Table of density of states near the Fermi level, density, volume per atom and formation energy for crystals of space group I4/mmm

For 8 crystals of space group I4/mmm, the table gives density of states near the Fermi level, density, volume per atom and formation energy as calculated with revPBE in GPAW.

| crystal | DOS within 0.2 eV of the Fermi level (states/eV per atom) | density (g/cm³) | volume per atom (Å³) | formation energy (eV/atom) |
|---|---|---|---|---|
| MoSi2 | 0.09 | 6.128 | 13.74 | −0.46 |
| Co2PtSi6 | 0.29 | 6.275 | 14.16 | −0.42 |
| Co2NiSi6 | 0.26 | 4.832 | 13.18 | −0.41 |
| CoPt2Si6 | 0.18 | 7.433 | 15.33 | −0.41 |
| CoNi2Si6 | 0.17 | 4.764 | 13.35 | −0.38 |
| MoGe2 | 0.26 | 8.598 | 15.53 | −0.13 |
| Al2Mo | 0.96 | 5.298 | 15.66 | −0.09 |
| W2Mo | 0.51 | 15.907 | 16.13 | 0.00 |

At 16.13 Å³, the volume per atom of W2Mo is the largest in the table. At 13.18 Å³, that of Co2NiSi6 is the smallest. In most cases, the crystals with the larger volume per atom also have the higher density. Compare Al2Mo with Co2PtSi6: volume per atom 15.66 Å³ against 14.16 Å³, density 5.298 g/cm³ against 6.275 g/cm³. The volume per atom of Al2Mo is larger, and still its density is lower. The density of a crystal follows from two numbers: the mean atomic mass in u and the volume per atom in Å³. Their ratio, times 1.6605, is the density in g/cm³.